# Tabulated densities of states near the Fermi level of crystals that contain lanthanum

The table below lists the densities of states near the Fermi level of 12 crystals that contain lanthanum, as calculated with PBE in FLEUR MaX-R8.1. The calculations were performed on structures that had been relaxed beforehand with r2SCAN. The mean atomic mass listed in the table is obtained from the formula and not from the calculations.

\begin{tabular}{lrrr}
\hline
crystal & structure & DOS within 0.2 eV of the Fermi level (states/eV per atom) & mean atomic mass (u) \\
\hline
LaAgO3 & cubic perovskite & 0.177 & 58.96 \\
LaMg2 & cubic Laves & 0.957 & 62.51 \\
LaZr3Si4 & Pm & 0.454 & 65.62 \\
LaZn2 & Imma & 0.848 & 89.89 \\
LaZn & CsCl type & 1.068 & 102.14 \\
LaYCu2Sb4 & P4mm & 0.297 & 105.24 \\
La2MgInAg4 & P4/mmm & 0.723 & 106.05 \\
LaCu3Pt2 & P6/mmm & 0.282 & 119.95 \\
La2InAu2Ge & P3m1 & 0.619 & 143.20 \\
LaPt3B & P6/mmm & 0.407 & 146.99 \\
LaHg & CsCl type & 1.431 & 169.75 \\
LaPt2 & cubic Laves & 0.390 & 176.36 \\
\hline
\end{tabular}

Of the crystals in the table, LaHg has the highest density of states near the Fermi level, at 1.431 states/eV per atom, and LaAgO3 has the lowest, at 0.177 states/eV per atom. From these data, no systematic connection between density of states near the Fermi level and mean atomic mass can be identified. A mean density of states near the Fermi level of 0.360 states/eV per atom is obtained for the 3 crystals that contain platinum, against 0.730 states/eV per atom for all others.